Calculated ionisation energy and minimum direct gap of films that contain cadmium

This table gives the ionisation energy and minimum direct gap for 14 films that contain cadmium. The values come from calculations with PBEsol, done in GPAW. All structures had first been relaxed with PBE.

```json
[
  {"crystal": "CdF2(111)", "crystal structure": "fluorite", "film": "15.8 Å", "ionisation energy (eV)": 8.291, "minimum direct gap (eV)": 3.17},
  {"crystal": "MgCd3Te2Se2(11-20)", "crystal structure": "P3m1", "film": "4.5 Å", "ionisation energy (eV)": 5.810, "minimum direct gap (eV)": 2.50},
  {"crystal": "Zn2CdTe3(11-20)", "crystal structure": "P3m1", "film": "4.5 Å", "ionisation energy (eV)": 5.442, "minimum direct gap (eV)": 2.35},
  {"crystal": "ZnCdTe2(11-20)", "crystal structure": "R3m", "film": "4.5 Å", "ionisation energy (eV)": 5.446, "minimum direct gap (eV)": 2.28},
  {"crystal": "Cd2Hg2SeS3(11-20)", "crystal structure": "P3m1", "film": "4.3 Å", "ionisation energy (eV)": 5.827, "minimum direct gap (eV)": 1.91},
  {"crystal": "Zn2Cd3S5(010)", "crystal structure": "Cm", "film": "8.1 Å", "ionisation energy (eV)": 6.106, "minimum direct gap (eV)": 1.84},
  {"crystal": "ZnCdSeS(11-20)", "crystal structure": "P3m1", "film": "8.2 Å", "ionisation energy (eV)": 5.921, "minimum direct gap (eV)": 1.74},
  {"crystal": "Cd4Te3Se(010)", "crystal structure": "Cm", "film": "6.9 Å", "ionisation energy (eV)": 5.573, "minimum direct gap (eV)": 1.70},
  {"crystal": "ZnCdTeSe(11-20)", "crystal structure": "P3m1", "film": "8.7 Å", "ionisation energy (eV)": 5.524, "minimum direct gap (eV)": 1.46},
  {"crystal": "ZnCdHgSe3(11-20)", "crystal structure": "P3m1", "film": "8.6 Å", "ionisation energy (eV)": 5.644, "minimum direct gap (eV)": 1.11},
  {"crystal": "ZnCdHgTe3(010)", "crystal structure": "–", "film": "9 Å, Te at the surface", "ionisation energy (eV)": 5.134, "minimum direct gap (eV)": 1.09},
  {"crystal": "BaCd2Sb2(10-11)", "crystal structure": "P-3m1", "film": "3.7 Å", "ionisation energy (eV)": 4.059, "minimum direct gap (eV)": 1.01},
  {"crystal": "LiCdAs(110)", "crystal structure": "half-Heusler", "film": "11.2 Å", "ionisation energy (eV)": 4.259, "minimum direct gap (eV)": 0.36},
  {"crystal": "Cd2P3Cl(001)", "crystal structure": "C2/c", "film": "11.3 Å", "ionisation energy (eV)": 5.173, "minimum direct gap (eV)": 0.30}
]
```

The table shows a link between the two properties. A higher ionisation energy mostly comes with a larger minimum direct gap. The tendency fails for ZnCdSeS(11-20) and Zn2CdTe3(11-20). Of the two, ZnCdSeS(11-20) has the higher ionisation energy, with 5.921 eV against 5.442 eV. But the minimum direct gap of ZnCdSeS(11-20) is smaller: 1.74 eV against 2.35 eV. Of all crystals in the table, CdF2(111) has the largest minimum direct gap, at 3.17 eV. The smallest minimum direct gap belongs to Cd2P3Cl(001), at 0.30 eV.